# Computed density of states near the Fermi level, work function and net spin moment per atom for films that contain iron

We worked through 11 films that contain iron in SIESTA, computing the density of states near the Fermi level, work function and net spin moment per atom of each with PW91, and the results went into the table below. We did not relax the structures in these runs. That had been done beforehand with PBEsol.

| crystal | crystal structure | film | DOS within 0.2 eV of the Fermi level (states/eV per atom) | work function (eV) | net moment per atom (μB) |
|---|---|---|---|---|---|
| Fe2Ni2AsP(11-20) | R-3m | 3.7 Å | 0.567 | 4.27 | 0.72 |
| Fe2CoRh(110) | P4/mmm | 6.1 Å | 0.677 | 4.59 | 2.18 |
| GaFe3(0001) | P6_3/mmc | 8.2 Å | 0.712 | 4.64 | 1.76 |
| CsFe2As2(101) | I4/mmm | 7.2 Å | 0.747 | 3.32 | 0.68 |
| MnFeNiPd(110) | P4mm | 5.7 Å | 0.748 | 4.29 | 2.00 |
| FeMo2(11-20) | CdI2 type | 10.9 Å | 0.805 | 4.31 | 0.83 |
| FeGe(001) | P2_13 | 9.2 Å | 0.879 | 4.27 | 0.82 |
| InFeCo2(110) | Heusler | 6.2 Å | 0.954 | 4.38 | 1.35 |
| Fe3Co(110) | P4/mmm | 4.0 Å | 0.958 | 4.55 | 2.45 |
| Fe2TeSe(11-20) | P-6m2 | 5.8 Å | 1.013 | 4.51 | 0.94 |
| Fe3Pt(111) | Cu3Au type | 4.2 Å | 1.088 | 4.60 | 2.26 |

For work function, the range ran from 3.32 eV for CsFe2As2(101) up to 4.64 eV for GaFe3(0001). On the whole, net spin moment per atom and work function moved together here. Where the net spin moment per atom was larger, the work function was mostly larger. One exception was MnFeNiPd(110) against Fe2TeSe(11-20). MnFeNiPd(110) had the larger net spin moment per atom (2.00 μB against 0.94 μB), yet its work function was smaller, 4.29 eV against 4.51 eV.